**Ionisation energy, surface energy, mean nearest-neighbour distance and minimum direct gap of films with (010) faces**

The table lists ionisation energy, surface energy, mean nearest-neighbour distance and minimum direct gap for 8 films with (010) faces. All values were calculated with PBEsol in VASP.

```
crystal	crystal structure	film	ionisation energy (eV)	surface energy (J/m²)	mean nearest-neighbour distance (Å)	minimum direct gap (eV)
Li2PdO2(010)	Immm	5.7 Å	4.15	0.710	1.9256	1.43
CsGaSe3(010)	P2_1/c	12.8 Å	4.34	0.107	2.6290	1.89
AgIrTe4(010)	P2_1/c	6.6 Å	4.69	0.460	2.6392	0.29
MgSnO2(010)	P2_1/m	3.6 Å	4.77	0.776	2.0028	1.76
Ga5SbAs2P2(010)	Cm	4.0 Å	5.25	0.560	2.3529	1.66
GaAlN2(010)	Pmc2_1	10.9 Å	5.89	1.835	1.8663	2.39
KLaC2O6(010)	Cm	7.8 Å	6.37	0.333	1.5363	4.22
HfGeO4(010)	P2_1/m	5.8 Å	7.71	0.330	1.8052	4.39
```

The minimum direct gap ranges from 0.29 eV for AgIrTe4(010) to 4.39 eV for HfGeO4(010). Where the ionisation energy is higher, the minimum direct gap is usually larger too. One exception involves Ga5SbAs2P2(010) and CsGaSe3(010). Of the two, Ga5SbAs2P2(010) has the higher ionisation energy, 5.25 eV to 4.34 eV. Its minimum direct gap, at 1.66 eV, is smaller than the 1.89 eV of CsGaSe3(010). The mean minimum direct gap is 2.95 eV among the 4 crystals that contain oxygen. It is 1.56 eV among the others.